Below are calculated maximum gap near the Fermi level and maximum shift of a host atom for 9 point defects in crystals that contain tin. The calculations used PBE and ran in the unnamed code.

```
crystal	crystal structure	defect	max. gap near the Fermi level (eV)	max. shift of a host atom (Å)
SnPb6Se7	I4/mmm	Pb vacancy (site 2 of 3), cell of 27 atoms	0.384	0.32
Si14GeSn	P-4m2	Si-on-Sn antisite, cell of 64 atoms	0.408	0.17
Sn2SeS3	–	S vacancy, sheet, cell of 35 atoms	0.467	0.58
Sn4Se7S	–	S-on-Se antisite (site 4 of 7), sheet, cell of 36 atoms	0.810	0.03
SnS2	Fd-3m	S-on-Sn antisite, cell of 48 atoms	1.193	0.13
CsTlSnF6	P3m1	O interstitial, cell of 28 atoms	1.720	1.30
SnSiO4	Cmmm	O vacancy (4-fold site), cell of 23 atoms	2.188	0.84
Rb2SnO2	P2_12_12_1	Rb vacancy (4-fold site), cell of 39 atoms	2.316	0.53
Hf2SiSnO8	I-4m2	Sn-on-Hf antisite (4-fold site), cell of 48 atoms	2.711	0.10
```

In this set, the maximum shift of a host atom does not track the maximum gap near the Fermi level. The two seem unrelated. The O interstitial in CsTlSnF6 has the largest maximum shift of a host atom in the table, at 1.30 Å. The S-on-Se antisite in Sn4Se7S has the smallest, at 0.03 Å.